### Mean nearest-neighbour distance and surface energy of films that contain oxygen from calculation

For 16 films that contain oxygen, we calculated the mean nearest-neighbour distance and surface energy with SevenNet-l3i5+D3(BJ), using SevenNet. The results are given below.

```
crystal,crystal structure,film,mean nearest-neighbour distance (Å),surface energy (J/m²)
ZrO2(100),Pca2_1,13.1 Å,2.04,1.5
Sr2Ca2BiSbO(100),I4mm,9.5 Å,2.76,0.8
LaYO3(11-20),P3m1,7.6 Å,2.23,1.3
RbAuO2(100),Cmcm,9.4 Å,2.22,0.3
MgZn2O3(010),Imm2,19.6 Å,1.96,1.2
Ga2O3(0001),R-3c,4.5 Å,1.83,1.3
MgZnCdO3(100),P2_1/m,5.5 Å,2.03,1.9
ScZnInO4(11-20),R3m,5.2 Å,1.99,1.3
SiO2(0001),P3_221,5.5 Å,1.58,2.4
YTaPb2O6(010),Amm2,12.4 Å,2.07,0.7
YTaO4(010),C2/c,5.5 Å,1.93,1.5
Ba2PbO4(001),I4/mmm,6.7 Å,2.38,0.7
ScInO3(0001),R-3,14.5 Å,2.08,1.3
Cu2O(111),Pn-3m,7.4 Å,1.84,1.2
Al2O3(001),C2/m,10.9 Å,1.77,1.8
YClO(100),P4/nmm,5.9 Å,2.37,1.0
```

Crystals with a higher surface energy tend to have a smaller mean nearest-neighbour distance. The trend does not hold for ZrO2(100) and Cu2O(111). Although the surface energy of ZrO2(100) is higher (1.5 J/m² compared with 1.2 J/m²), its mean nearest-neighbour distance is larger, at 2.04 Å against 1.84 Å. The highest surface energy in the set belongs to SiO2(0001), at 2.4 J/m², while RbAuO2(100) has the lowest surface energy, at 0.3 J/m².